Using VASP with r2SCAN, the densities of states near the Fermi level were calculated for 8 crystals that contain platinum. The table below shows what came out. The atomic positions and cell shapes come from an earlier relaxation with PBE. The column with the mean atomic mass is different from the others, because it depends only on the formula and not on any calculation.

\begin{tabular}{lrrr}
\hline
crystal & structure & mean atomic mass (u) & DOS within 0.2 eV of the Fermi level (states/eV per atom) \\
\hline
Pd4Pt2SiGe2 & Pm & 110 & 0.206 \\
PdPt5 & P-6m2 & 180 & 1.773 \\
PtSb & NiAs type & 158 & 0.447 \\
Cu5Pt & P2/m & 85 & 0.299 \\
Li2Pt & P6\_3/mmc & 70 & 0.117 \\
Fe2Pd3Pt3 & P-4m2 & 127 & 0.666 \\
KYPt2P2 & Pmm2 & 97 & 0.357 \\
PdPt2IrSi4 & Pm & 100 & 0.225 \\
\hline
\end{tabular}

Among these crystals, the density of states near the Fermi level is highest for PdPt5, where it reaches 1.773 states/eV per atom. It is lowest for Li2Pt, at 0.117 states/eV per atom. The mean atomic mass and the density of states near the Fermi level tend to go together here. In most cases, a crystal whose mean atomic mass is higher also has a density of states near the Fermi level that is higher, although there can be exceptions. We can see an exception when we compare Pd4Pt2SiGe2 with Cu5Pt. Pd4Pt2SiGe2 has the higher mean atomic mass (110 u against 85 u), and yet its density of states near the Fermi level of 0.206 states/eV per atom is lower than the 0.299 states/eV per atom of Cu5Pt.